**Calculated density and density of states near the Fermi level of crystals of space group P-6m2**

This table contains 7 crystals of space group P-6m2 together with their density and density of states near the Fermi level. None of the values were taken from elsewhere, since I calculated all of them with r2SCAN in VASP.

\begin{tabular}{lrr}
\hline
crystal & density (g/cm³) & DOS within 0.2 eV of the Fermi level (states/eV per atom) \\
\hline
Li2CdSn & 4.8 & 0.4 \\
LaAlGe & 5.6 & 0.2 \\
InBC & 6.2 & 0.2 \\
W2Mo3N5 & 11.8 & 0.6 \\
Ta2NbWC4 & 12.7 & 0.6 \\
Ta4WN5 & 15.2 & 0.2 \\
Ta2W3CN4 & 15.4 & 0.4 \\
\hline
\end{tabular}

The density ranges from 4.8 g/cm³ for Li2CdSn to 15.4 g/cm³ for Ta2W3CN4. As far as this table shows, the density does not follow the density of states near the Fermi level in any obvious way. I split the table into the 4 crystals that contain tungsten and the rest. The first group has a mean density of 13.8 g/cm³, the second one of 5.5 g/cm³.